The table below lists the mean nearest-neighbour distance, band gap and electron affinity of 8 films that contain oxygen. I calculated all values with PBEsol in VASP.

```
crystal         crystal structure                    film  mean nearest-neighbour distance (Å)  band gap (eV)  electron affinity (eV)
KLaC2O6(010)                   Cm                   7.8 Å                                1.536           4.18                   2.193
Mg2SiO4(010)                 Pbam                   8.8 Å                                1.839           3.62                   2.304
ZrO2(100)                P4_2/nmc                   8.9 Å                                2.056           3.02                   2.133
TiO2(110)                I4_1/amd                   5.3 Å                                1.813           2.85                   4.423
TeO2(001)                P4_32_12                   9.3 Å                                1.894           2.40                   2.900
Hf2Ti3O10(001)                  –  7 Å, Hf at the surface                                1.913           2.02                   2.629
GaAgO2(110)                 I-42d                   3.6 Å                                1.928           1.78                   4.500
GaBSO2(010)                  Ima2                  13.5 Å                                1.656           1.19                   5.089
```

Crystals with a larger band gap mostly have a smaller electron affinity. There are exceptions, such as TiO2(110) and Hf2Ti3O10(001): TiO2(110) has the larger band gap (2.85 eV against 2.02 eV), yet its electron affinity is larger (4.423 eV against 2.629 eV). The band gap ranges from 1.19 eV for GaBSO2(010) up to 4.18 eV for KLaC2O6(010).